### Density of states near the Fermi level and work function for films with (001) faces

For 10 films with (001) faces, VASP 6.6.1 calculations at the r2SCAN+rVV10 level give the density of states near the Fermi level and work function shown below. Before these calculations, each structure was relaxed with r2SCAN.

| crystal | crystal structure | film | DOS within 0.2 eV of the Fermi level (states/eV per atom) | work function (eV) |
|---|---|---|---|---|
| ThN(001) | rock salt | 10.2 Å | 0.41 | 2.79 |
| TiTa2Si3Ge3(001) | C2 | 6.7 Å | 0.84 | 4.40 |
| HfGe2(001) | Cmcm | 9.4 Å | 0.32 | 4.38 |
| YbSi(001) | Cmcm | 9.6 Å | 0.24 | 3.58 |
| NiAs2(001) | Pnnm | 8.9 Å | 0.47 | 5.01 |
| ZrSi(001) | Pnma | 5.3 Å | 0.93 | 4.03 |
| MoB(001) | Cmcm | 10.7 Å | 0.59 | 4.35 |
| Ba2IrO4(001) | I4/mmm | 19.8 Å | 0.52 | 2.21 |
| Sr(001) | bcc | 7.0 Å | 1.58 | 2.66 |
| Ti3CN2(001) | I4/mmm | 12.7 Å | 0.35 | 2.97 |

The largest work function belongs to NiAs2(001) (5.01 eV), the smallest to Ba2IrO4(001) (2.21 eV). Sorting by work function leaves the density of states near the Fermi level without a clear pattern.